Calculated volume per atom and minimum direct gap for crystals that contain gallium

The table lists the volume per atom and minimum direct gap of 19 crystals that contain gallium, calculated with PBE in VASP 6.6.1.

| crystal | structure | volume per atom (Å³) | minimum direct gap (eV) |
|---|---|---|---|
| CsGaTeSe | Fmmm | 35.959 | 1.7 |
| Al3GaSb2As2 | Fmm2 | 26.801 | 0.5 |
| Al2GaAs3 | P3m1 | 23.610 | 0.9 |
| GaAl3As4 | P-4m2 | 23.606 | 1.3 |
| Ga4As3P | Cm | 22.971 | 0.5 |
| Al8GaInP10 | Cm | 21.355 | 1.5 |
| GaCuPCl | R3m | 21.003 | 1.3 |
| GaInCu2S4 | I-4 | 20.492 | 0.3 |
| YGaIn2N4 | Cm | 15.524 | 0.6 |
| ScGaN2 | R3m | 13.260 | 2.1 |
| Sc4AlGa3N8 | P-4 | 13.029 | 2.7 |
| Sr2NbGaO6 | Fm-3m | 12.671 | 3.3 |
| GaAgO2 | P6_3/mmc | 12.517 | 1.6 |
| Lu2AlGaO6 | Cm | 12.018 | 3.4 |
| LuAlGaInO6 | Cm | 11.865 | 2.3 |
| ScZnGaO4 | R3m | 11.706 | 2.3 |
| LiGaO2 | P3m1 | 11.221 | 0.7 |
| Na2GaCoO4 | P-3m1 | 10.232 | 1.1 |
| AlGaO3 | I4/mcm | 9.755 | 0.5 |

CsGaTeSe has the largest volume per atom in the table (35.959 Å³), and AlGaO3 has the smallest volume per atom (9.755 Å³). The table shows no clear relation between minimum direct gap and volume per atom. Averaged over the 8 crystals that contain oxygen, the volume per atom is 11.498 Å³. For the remaining crystals it is 21.601 Å³.